# Minimum direct gaps of crystals that contain phosphorus

This table summarises the minimum direct gaps of 7 crystals that contain phosphorus. The values are not measured but were calculated with HSE12 in VASP. The structures used here are those obtained from a previous relaxation with r2SCAN. The column of mean atomic mass is obtained from the formula of each crystal rather than from the calculations.

\begin{tabular}{lrr}
\hline
crystal & minimum direct gap (eV) & mean atomic mass (u) \\
\hline
B3AsP2 (P3m1) & 3.8 & 28 \\
Al2BP3 (I-4m2) & 2.1 & 26 \\
NaLi2P (Heusler) & 3.5 & 17 \\
ZnSnAsP (I2\_12\_12\_1) & 1.4 & 72 \\
In2BP3 (I-4m2) & 1.3 & 56 \\
Ga2BP3 (I-4m2) & 1.7 & 41 \\
CdSnAsP (I2\_12\_12\_1) & 1.0 & 84 \\
\hline
\end{tabular}

The mean atomic mass and the minimum direct gap move in opposite directions in most cases, though not in every pair of crystals. B3AsP2 departs from this trend. Its mean atomic mass is higher than that of Al2BP3 (28 u against 26 u), yet its minimum direct gap is larger (3.8 eV against 2.1 eV). In the series Al2BP3 2.1 eV, Ga2BP3 1.7 eV, In2BP3 1.3 eV, a single element is replaced by the next one down its group, and the minimum direct gap falls at each step.